Calculations with PBEsol in the unnamed plane-wave code give the outward shift of the neighbours, maximum gap near the Fermi level and defect formation energy for the 9 arsenic vacancies in the table below.

<table>
<tr><th>crystal</th><th>crystal structure</th><th>defect</th><th>mean outward shift of neighbours (Å)</th><th>max. gap near the Fermi level (eV)</th><th>defect formation energy (eV)</th></tr>
<tr><td>Al5As2P3</td><td>I-4m2</td><td>As vacancy, cell of 49 atoms</td><td>-0.3</td><td>0.550</td><td>3.618</td></tr>
<tr><td>AlIn5As6</td><td>Cm</td><td>As vacancy (site 3 of 6), cell of 35 atoms</td><td>-0.1</td><td>0.308</td><td>2.929</td></tr>
<tr><td>RuAs2</td><td>Pnnm</td><td>As vacancy, cell of 23 atoms</td><td>0.2</td><td>0.264</td><td>2.913</td></tr>
<tr><td>Ga3InAs4</td><td>P-43m</td><td>As vacancy, cell of 31 atoms</td><td>-0.3</td><td>0.343</td><td>2.698</td></tr>
<tr><td>In7As6P</td><td>R3</td><td>As vacancy (site 2 of 2), cell of 27 atoms</td><td>-0.2</td><td>0.414</td><td>2.493</td></tr>
<tr><td>In2CdSiAs4</td><td>I-42m</td><td>As vacancy, cell of 31 atoms</td><td>-0.3</td><td>0.218</td><td>2.390</td></tr>
<tr><td>AlGaIn4As6</td><td>Cm</td><td>As vacancy (site 3 of 4), cell of 35 atoms</td><td>-0.2</td><td>0.292</td><td>2.337</td></tr>
<tr><td>Cd2AsP3</td><td>C2</td><td>As vacancy, cell of 23 atoms</td><td>-0.6</td><td>0.670</td><td>1.913</td></tr>
<tr><td>Cu6Hg3As4S12</td><td>R3</td><td>As vacancy (site 2 of 2), cell of 24 atoms</td><td>-0.1</td><td>0.508</td><td>1.553</td></tr>
</table>

For these crystals, the defect formation energy does not rise or fall in any regular way with the maximum gap near the Fermi level. If we take the 3 crystals that contain aluminium, their defect formation energy averages 2.961 eV. For the rest of the table the average is 2.327 eV. The defect formation energy is highest for the As vacancy in Al5As2P3, at 3.618 eV, and lowest for the As vacancy in Cu6Hg3As4S12, at 1.553 eV. Each defect is neutral, and its energy assumes that atoms are exchanged with the pure elements.